**Surface energy, mean nearest-neighbour distance, work function and band gap for a set of films with (11-20) faces**

Below are 8 films with (11-20) faces with their surface energy, mean nearest-neighbour distance, work function and band gap. The values come from r2SCAN+D3(BJ) calculations run in the unnamed plane-wave code.

```
crystal,crystal structure,film,surface energy (J/m²),mean nearest-neighbour distance (Å),work function (eV),band gap (eV)
VSi2(11-20),P6_222,5.3 Å,2.78,2.44,4.36,0.00
MoSi2(11-20),P6_222,6.1 Å,2.70,2.50,4.25,0.00
Ag(11-20),P6_3/mmc,8.6 Å,1.39,2.82,4.11,0.00
NbN(11-20),NiAs type,4.5 Å,3.24,2.03,3.99,0.00
ScInN2(11-20),R-3m,4.9 Å,2.76,2.18,3.92,0.00
TiV2C2(11-20),R-3m,7.3 Å,3.96,1.96,3.58,0.00
Ti6NO2(11-20),P-31m,5.1 Å,3.15,2.00,3.46,0.00
Sr2N(11-20),R-3m,3.8 Å,0.55,2.35,1.83,0.00
```

The surface energy is highest for TiV2C2(11-20), at 3.96 J/m², and lowest for Sr2N(11-20), at 0.55 J/m². In most pairs of crystals, the one with the higher surface energy has the smaller mean nearest-neighbour distance. Not every crystal fits. MoSi2(11-20) has the higher surface energy (2.70 J/m², against 0.55 J/m² for Sr2N(11-20)) but the larger mean nearest-neighbour distance (2.50 Å, against 2.35 Å).